## Calculated band gap and volume per atom for crystals that contain sulfur

For 7 crystals that contain sulfur, the table gives the band gap and volume per atom as calculated with PBE using VASP.

```
crystal     structure  band gap (eV)  volume per atom (Å³)
LaTiSO2        P4/mmm           0.00                  15.4
CaIrS2O          Cmcm           0.00                  16.6
AlCuMo2S8          P2           0.00                  17.7
MgMnS2             Cm           0.30                  18.0
Nb2Mo2Se5S         Pm           0.00                  19.5
KLiS2            P3m1           1.20                  24.9
Sr2SCl2          Ibam           3.18                  33.9
```

A larger volume per atom mostly goes with a larger band gap. Nb2Mo2Se5S runs against this: its volume per atom is larger than that of MgMnS2 (19.5 Å³ against 18.0 Å³), yet its band gap is smaller (0.00 eV against 0.30 eV). Of the crystals listed, Sr2SCl2 has the largest volume per atom, at 33.9 Å³, and LaTiSO2 the smallest, at 15.4 Å³.

Band gaps calculated with PBE are usually smaller than measured ones.